Worked example on crystals that contain tungsten: density, refractive index and minimum optical phonon frequency

We calculated the density, refractive index and minimum optical phonon frequency for 7 crystals that contain tungsten with PBE in VASP 6.6.1. The results are given in the table.

```
crystal           density (g/cm³)  long-wavelength refractive index  min. optical phonon at Γ (cm⁻¹)
La2WO6 (R-3)                  5.0                              1.97                             64.9
Ba2MgWO6 (Fm-3m)              7.0                              2.12                            112.5
Li2WGeO6 (R-3)                6.2                              2.32                            −60.0
WMoO6 (Amm2)                  5.4                              2.38                             81.6
WTeO6 (R-3)                   6.6                              2.46                            166.8
WN2 (P-6m2)                  12.1                              3.72                            555.5
WN2 (P6_3/mmc)               12.1                              3.76                            120.9
```

On the whole, the density was higher where the minimum optical phonon frequency was higher. One exception was La2WO6. Its minimum optical phonon frequency of 64.9 cm⁻¹ was higher than the −60.0 cm⁻¹ of Li2WGeO6, but its density of 5.0 g/cm³ was lower than the 6.2 g/cm³ of Li2WGeO6. At one end of the range stood WN2 (P-6m2), with a minimum optical phonon frequency of 555.5 cm⁻¹, the highest minimum optical phonon frequency in the table. At the other end stood Li2WGeO6, with −60.0 cm⁻¹. We read each negative entry in the phonon table as an imaginary frequency. Such a frequency meant that the structure, as it was built, was not stable.